## Computed lattice parameter c, density and mean nearest-neighbour distance of crystals with the hcp structure

The values in the table were obtained from RPBE calculations in VASP 6.6.1 and cover the lattice parameter c, density and mean nearest-neighbour distance of 6 crystals with the hcp structure.

| crystal | c (Å) | density (g/cm³) | mean nearest-neighbour distance (Å) |
|---|---|---|---|
| Cu | 4.25 | 8.460 | 2.60 |
| Ru | 4.31 | 12.019 | 2.67 |
| Ag | 4.85 | 9.574 | 2.97 |
| Li | 5.06 | 0.546 | 3.10 |
| Hf | 5.10 | 12.871 | 3.16 |
| Mg | 5.21 | 1.711 | 3.21 |

Every crystal held the same place in the ranking by mean nearest-neighbour distance as in the ranking by lattice parameter c.